Summary: density, formation energy, net spin moment per atom and degree of spin polarisation near the Fermi level of crystals that contain iron

Using SIESTA 5.4.2 with vdW-DF-cx, I calculated the density, formation energy, net spin moment per atom and degree of spin polarisation near the Fermi level of 9 crystals that contain iron, and these are the values.

```
crystal	structure	density (g/cm³)	formation energy (eV/atom)	net moment per atom (μB)	degree of spin polarisation (%)
FePd3	Cu3Au type	11.058	-0.0893	1.1	49.91
Fe6NiPt	P4/mmm	10.155	0.0000	2.2	59.83
FeNi3	Cu3Au type	8.986	-0.0852	1.2	57.74
MnFeCoPd	Pmmm	8.927	0.0920	2.1	55.59
Fe3Ni2	P4/mmm	8.728	-0.0205	1.7	11.77
FePb2TeSe2	P3m1	7.925	-0.1983	0.7	93.49
Fe4Te3Se	P4mm	7.058	0.0234	1.1	20.04
Sr2TaFeO6	P4/mmm	6.813	-2.9870	0.4	43.62
FeNiP2S6	C2	3.334	-0.3523	0.2	82.06
```

- Crystals with a larger net spin moment per atom mostly have a higher density as well.
- An exception to this tendency: MnFeCoPd has a net spin moment per atom of 2.1 μB, above the 1.1 μB of FePd3, but its density (8.927 g/cm³) is lower than that of FePd3 (11.058 g/cm³).
- Of all entries, FePd3 shows the highest density, at 11.058 g/cm³, while the lowest density belongs to FeNiP2S6, at 3.334 g/cm³.